### Mean nearest-neighbour distance and surface energy across films that contain mercury

This page collects 8 films that contain mercury together with their mean nearest-neighbour distance and surface energy, which we calculated with PET-MAD-S 1.6 using UPET.

| crystal | crystal structure | film | mean nearest-neighbour distance (Å) | surface energy (J/m²) |
|---|---|---|---|---|
| ZnHg4S5(11-20) | R3m | 6.2 Å | 2.4291 | 0.30 |
| MgHg4Te5(100) | I-4m2 | 4.6 Å | 2.7586 | 0.19 |
| ZnHgSe2(11-20) | P3m1 | 6.2 Å | 2.4602 | 0.27 |
| HgZnTe2(11-20) | P3m1 | 8.9 Å | 2.6547 | 0.20 |
| Ba4CdHgSn2(10-10) | R-3m | 8.7 Å | 3.5058 | 0.56 |
| HgCdTe2(11-20) | P3m1 | 6.9 Å | 2.7858 | 0.23 |
| Hg5Se4S(11-20) | R3m | 8.6 Å | 2.5729 | 0.20 |
| ZnHg2Te2Se(100) | Imm2 | 6.6 Å | 2.6284 | 0.25 |

Looking at the surface energy, the values span from 0.19 J/m² for MgHg4Te5(100) to 0.56 J/m² for Ba4CdHgSn2(10-10). No clear trend links the surface energy to the mean nearest-neighbour distance in the data shown here. Splitting the table helps here: the 4 crystals that contain tellurium reach a mean surface energy of 0.22 J/m², and the remaining ones 0.33 J/m².